Properties of point defects in crystals that contain niobium: maximum gap near the Fermi level and maximum shift of a host atom

Listed here are maximum gap near the Fermi level and maximum shift of a host atom for 6 point defects in crystals that contain niobium. The values were obtained from calculations with PBE in GPAW 26.7.0.

```
crystal     crystal structure                                             defect  max. gap near the Fermi level (eV)  max. shift of a host atom (Å)
NbGaC2                 P6_3mc                  Nb interstitial, cell of 33 atoms                                0.20                           0.32
NbTl3Se2S2               Fmm2                        S vacancy, cell of 31 atoms                                0.65                           0.40
TaNbV2O10                  Pm          O vacancy (site 8 of 8), cell of 27 atoms                                1.28                           0.36
Ta3NbO10                 Amm2         Ta vacancy (site 1 of 3), cell of 27 atoms                                1.57                           0.23
TaNbO5                   Pmm2  Nb-on-Ta antisite (5-fold site), cell of 28 atoms                                1.62                           0.01
Sr2ScNbO6                I4/m          O vacancy (6-fold site), cell of 29 atoms                                2.50                           0.05
```

The largest maximum gap near the Fermi level in the table is found for the O vacancy in Sr2ScNbO6 (2.50 eV), the smallest for the Nb interstitial in NbGaC2 (0.20 eV). Crystals with a larger maximum shift of a host atom mostly have a smaller maximum gap near the Fermi level. Not all crystals follow this pattern. For the S vacancy in NbTl3Se2S2, the maximum shift of a host atom is 0.40 Å and thus larger than the 0.32 Å of the Nb interstitial in NbGaC2, while the maximum gap near the Fermi level of the S vacancy in NbTl3Se2S2 (0.65 eV) is larger than that of the Nb interstitial in NbGaC2 (0.20 eV).